# Maximum atomic spin moment and band gap on the k-point mesh for a set of crystals that contain strontium

For 8 crystals that contain strontium, the table gives the maximum atomic spin moment and band gap on the k-point mesh. The calculations used PBE+U as implemented in VASP. A gap below 0.1 eV counts as zero.

```
crystal       structure  max. spin moment of an atom (μB)  gap on the k-point mesh (eV)
Sr2YFe3O8        P4/mmm                               4.2                           1.5
Sr5Cr4FeO14       P-3m1                               4.2                           0.0
Sr4VCoO8           Pmmn                               2.2                           0.0
SrCr2Bi2O7           C2                               2.9                           1.9
Sr4TaCoO8          Cmmm                               0.0                           1.9
Sr3VFe2O8            P1                               4.3                           1.1
SrLaCrO4     P2_12_12_1                               2.9                           2.2
Sr3CoRu2O9          P-1                               2.8                           0.4
```

The band gap on the k-point mesh shows no clear trend with the maximum atomic spin moment. For the 3 crystals that contain iron, the mean maximum atomic spin moment is 4.2 μB, against 2.2 μB for the rest.